Computed electronic permittivity, volume per atom, formation energy and static permittivity, crystals of three elements

For 7 crystals of three elements, the table shows electronic permittivity, volume per atom, formation energy and static permittivity. These are results of r2SCAN calculations run in the unnamed plane-wave code.

\begin{tabular}{lrrrrr}
\hline
crystal & structure & electronic relative permittivity & volume per atom (Å³) & formation energy (eV/atom) & static relative permittivity \\
\hline
LuYO3 & Cm & 4.100 & 13.37 & -3.81 & 20.1 \\
BaSr3O8 & Immm & 3.175 & 14.65 & -2.07 & 14.1 \\
Si3GeO8 & C2/m & 3.427 & 8.15 & -2.60 & 11.3 \\
AlBN2 & Pmc2\_1 & 4.503 & 8.04 & -1.21 & 10.7 \\
Si4SnC5 & I-4m2 & 7.048 & 11.34 & -0.07 & 10.6 \\
AlAgS2 & P6\_3/mmc & 6.352 & 19.66 & -0.88 & 9.4 \\
Si3CN4 & Pm & 5.190 & 10.61 & -0.47 & 8.5 \\
\hline
\end{tabular}

At the top of the range in formation energy stands Si4SnC5, with -0.07 eV/atom. At the bottom stands LuYO3, with -3.81 eV/atom. Crystals with a higher formation energy mostly have a lower static permittivity. Not every pair follows the tendency. BaSr3O8 has a higher formation energy than Si3GeO8 (-2.07 eV/atom and -2.60 eV/atom), but its static permittivity is higher (14.1 and 11.3). Taking the 3 crystals that contain oxygen, the formation energy averages -2.83 eV/atom, against -0.66 eV/atom for the remainder.